Table of density of states near the Fermi level and work function for films with (0001) faces

Calculated values of density of states near the Fermi level and work function are given for 14 films with (0001) faces. All calculations were carried out in GPAW 26.7.0 at the r2SCAN level. All structures were relaxed beforehand with PBEsol, and these geometries were kept for the present calculations.

```json
[
  {"crystal": "Te5S2(0001)", "crystal structure": "–", "film": "14 Å, S at the surface", "DOS within 0.2 eV of the Fermi level (states/eV per atom)": 0.3, "work function (eV)": 5.48},
  {"crystal": "Ru(0001)", "crystal structure": "–", "film": "8 Å, Ru at the surface", "DOS within 0.2 eV of the Fermi level (states/eV per atom)": 1.2, "work function (eV)": 4.99},
  {"crystal": "CoCu(0001)", "crystal structure": "–", "film": "8 Å, Cu at the surface", "DOS within 0.2 eV of the Fermi level (states/eV per atom)": 0.5, "work function (eV)": 4.98},
  {"crystal": "Cu(0001)", "crystal structure": "hcp", "film": "8.2 Å", "DOS within 0.2 eV of the Fermi level (states/eV per atom)": 0.3, "work function (eV)": 4.84},
  {"crystal": "Ag(0001)", "crystal structure": "hcp", "film": "9.5 Å", "DOS within 0.2 eV of the Fermi level (states/eV per atom)": 0.3, "work function (eV)": 4.49},
  {"crystal": "HfCu2P2(0001)", "crystal structure": "P-3m1", "film": "12.1 Å", "DOS within 0.2 eV of the Fermi level (states/eV per atom)": 0.1, "work function (eV)": 4.44},
  {"crystal": "TaGe2(0001)", "crystal structure": "P6_222", "film": "4.5 Å", "DOS within 0.2 eV of the Fermi level (states/eV per atom)": 0.6, "work function (eV)": 4.33},
  {"crystal": "GaInAu2Sn(0001)", "crystal structure": "–", "film": "13 Å, Sn at the surface", "DOS within 0.2 eV of the Fermi level (states/eV per atom)": 0.5, "work function (eV)": 4.24},
  {"crystal": "Zn(0001)", "crystal structure": "hcp", "film": "21.6 Å", "DOS within 0.2 eV of the Fermi level (states/eV per atom)": 0.2, "work function (eV)": 4.23},
  {"crystal": "Ga2InAu2(0001)", "crystal structure": "–", "film": "13 Å, Ga at the surface", "DOS within 0.2 eV of the Fermi level (states/eV per atom)": 0.3, "work function (eV)": 4.22},
  {"crystal": "Pb(0001)", "crystal structure": "hcp", "film": "8.7 Å", "DOS within 0.2 eV of the Fermi level (states/eV per atom)": 0.8, "work function (eV)": 4.10},
  {"crystal": "ReW4(0001)", "crystal structure": "R-3m", "film": "13.6 Å", "DOS within 0.2 eV of the Fermi level (states/eV per atom)": 0.5, "work function (eV)": 4.01},
  {"crystal": "Al(0001)", "crystal structure": "P6_3/mmc", "film": "7.1 Å", "DOS within 0.2 eV of the Fermi level (states/eV per atom)": 0.3, "work function (eV)": 3.87},
  {"crystal": "TaVSi4(0001)", "crystal structure": "–", "film": "8 Å, Ta at the surface", "DOS within 0.2 eV of the Fermi level (states/eV per atom)": 0.7, "work function (eV)": 3.81}
]
```

When the work function is compared with the density of states near the Fermi level across the table, no systematic trend emerges. Of the crystals listed, Te5S2(0001) has the largest work function, 5.48 eV, and TaVSi4(0001) has the smallest work function, 3.81 eV.